## Formation energy, density and mean nearest-neighbour distance calculated for crystals that contain tungsten

Using VASP with PBEsol, we computed the formation energy, density and mean nearest-neighbour distance of 14 crystals that contain tungsten. The results are listed in the table.

```
crystal                   formation energy (eV/atom)  density (g/cm³)  mean nearest-neighbour distance (Å)
WSiO4 (Cmmm)                                   −2.33              8.1                               1.8134
NaWO3 (cubic perovskite)                       −2.20              7.2                               2.1027
Ta2NbWO6 (Cm)                                  −2.16             10.9                               2.0620
AlAgW2O8 (C2/c)                                −2.12              7.8                               1.8820
WSnO4 (Cmmm)                                   −1.73              8.5                               2.0073
WSbO5 (Pnma)                                   −1.63              5.5                               1.9099
WP2 (Cmc2_1)                                   −0.48              9.4                               2.2651
Hf5W3Si6Ge2 (Pmm2)                             −0.29             11.1                               2.6359
Al8NiCuW2 (P4/mmm)                             −0.15              5.6                               2.5497
ZrW3Si2Ge2 (Pmm2)                              −0.09             11.1                               2.5831
Ta3W4 (C2/m)                                   −0.08             18.5                               2.7562
W2Mo3 (C2/m)                                   −0.01             14.0                               2.7176
W3Mo2 (I4/mmm)                                  0.00             15.9                               2.7219
W3MoSe12 (P4mm)                                 0.22              5.1                               2.3428
```

I found that a larger mean nearest-neighbour distance usually went together with a higher density. W3MoSe12 and WSiO4 went against this. With 2.3428 Å, W3MoSe12 had a larger mean nearest-neighbour distance than WSiO4, which had 1.8134 Å. Even so, the density of W3MoSe12, 5.1 g/cm³, was lower than that of WSiO4, 8.1 g/cm³. Al8NiCuW2 (2.5497 Å) and ZrW3Si2Ge2 (2.5831 Å) were nearly matched in mean nearest-neighbour distance, but not in density, where Al8NiCuW2 had 5.6 g/cm³ and ZrW3Si2Ge2 had 11.1 g/cm³. The highest density in the table was found for Ta3W4, at 18.5 g/cm³, while the lowest density was that of W3MoSe12, at 5.1 g/cm³.